## Calculated density, mean nearest-neighbour distance and formation energy for crystals of space group C222

This table gathers calculated density, mean nearest-neighbour distance and formation energy for 9 crystals of space group C222. The calculations were done in the unnamed plane-wave code with r2SCAN. Unlike the other columns, the mean atomic mass is not calculated here but taken from the formula.

<table>
<tr><th>crystal</th><th>density (g/cm³)</th><th>mean nearest-neighbour distance (Å)</th><th>mean atomic mass (u)</th><th>formation energy (eV/atom)</th></tr>
<tr><td>AgAuSn8</td><td>8.128</td><td>2.8970</td><td>125.5</td><td>0.0888</td></tr>
<tr><td>CuAuSn8</td><td>8.155</td><td>2.7962</td><td>121.0</td><td>0.0765</td></tr>
<tr><td>Mg2CdHg2Te5</td><td>5.736</td><td>2.8149</td><td>120.0</td><td>-0.6075</td></tr>
<tr><td>NiCuSn8</td><td>7.627</td><td>2.7173</td><td>107.2</td><td>0.0623</td></tr>
<tr><td>Zr2TaGe6</td><td>8.514</td><td>2.7151</td><td>88.8</td><td>-0.4159</td></tr>
<tr><td>Ti2NbVGe8</td><td>7.295</td><td>2.5994</td><td>68.4</td><td>-0.2996</td></tr>
<tr><td>Ti2TaSi4Ge2</td><td>6.707</td><td>2.5643</td><td>59.4</td><td>-0.4329</td></tr>
<tr><td>Ti2MoSi4Ge2</td><td>5.799</td><td>2.5467</td><td>49.9</td><td>-0.4217</td></tr>
<tr><td>NbV2Si6</td><td>5.060</td><td>2.4894</td><td>40.4</td><td>-0.4619</td></tr>
</table>

The largest mean nearest-neighbour distance belongs to AgAuSn8 (2.8970 Å). The smallest mean nearest-neighbour distance belongs to NbV2Si6 (2.4894 Å). The mean nearest-neighbour distance and the mean atomic mass mostly rise together here. The tendency does not hold everywhere. Compare Mg2CdHg2Te5 and CuAuSn8: the mean nearest-neighbour distance is 2.8149 Å for Mg2CdHg2Te5 and 2.7962 Å for CuAuSn8, while the mean atomic mass is 120.0 u for Mg2CdHg2Te5 and 121.0 u for CuAuSn8, so the mean atomic mass of Mg2CdHg2Te5 is lower.